Computed values of band gaps for crystals of space group I4/mmm that contain oxygen

For 9 crystals of space group I4/mmm that contain oxygen, the band gaps were calculated with LDA in FLEUR, and the results are collected in the following table. Relaxation of the crystal structures had been carried out with PBE before the present calculations were made. The mean atomic mass given in the table is not a result of the calculations but follows directly from the formula.

```
crystal,mean atomic mass (u),band gap (eV)
Ba2TiO4,55,1.708
Ba2SnO4,65,2.421
Ni2CuO3,38,0.000
Ba2ZrO4,61,2.984
VO,33,0.000
Bi2SeO2,106,0.283
CaO2,24,2.641
Ba2HfO4,74,3.313
CuPt2O3,84,0.000
```

The band gap and the mean atomic mass do not appear to be related in any clear way for the crystals listed here.